## Computed band gaps for crystals of space group P3m1

I calculated the band gaps of 10 crystals of space group P3m1 with G0W0@PBE, using VASP, and collect the results in the table below. The structures used here had been relaxed with PBEsol in advance. Unlike the other columns, the mean atomic mass is not a result of the calculations but is fixed by the formula.

```
crystal,band gap (eV),mean atomic mass (u)
Al4AsP3,2.396,34.47
Al3As2P,2.016,43.63
B3SbAs2,1.134,50.67
AlGaBN3,4.023,24.92
AlGaSbAs,1.011,73.35
ZnBeS2,4.369,34.63
Zn2CdSe3,1.668,80.01
CaZnO2,3.001,34.36
GeC5,1.713,22.11
Ga3As2P,1.639,65.00
```

- At 4.369 eV, the band gap of ZnBeS2 is the largest in the table. The smallest band gap, 1.011 eV, belongs to AlGaSbAs.
- Crystals with a higher mean atomic mass tend to have a smaller band gap, although the trend is not strict.
- The trend breaks down for ZnBeS2 relative to GeC5. Its mean atomic mass is higher, at 34.63 u against 22.11 u, but its band gap is larger, at 4.369 eV against 1.713 eV.
- I also find the opposite behaviour for Zn2CdSe3 and B3SbAs2, where the higher mean atomic mass belongs to Zn2CdSe3 (80.01 u, compared with 50.67 u for B3SbAs2) but the band gap of Zn2CdSe3, 1.668 eV, is larger than the 1.134 eV obtained for B3SbAs2.
- Although the mean atomic mass is almost equal for ZnBeS2 (34.63 u) and CaZnO2 (34.36 u), the band gap is 4.369 eV for the former and 3.001 eV for the latter.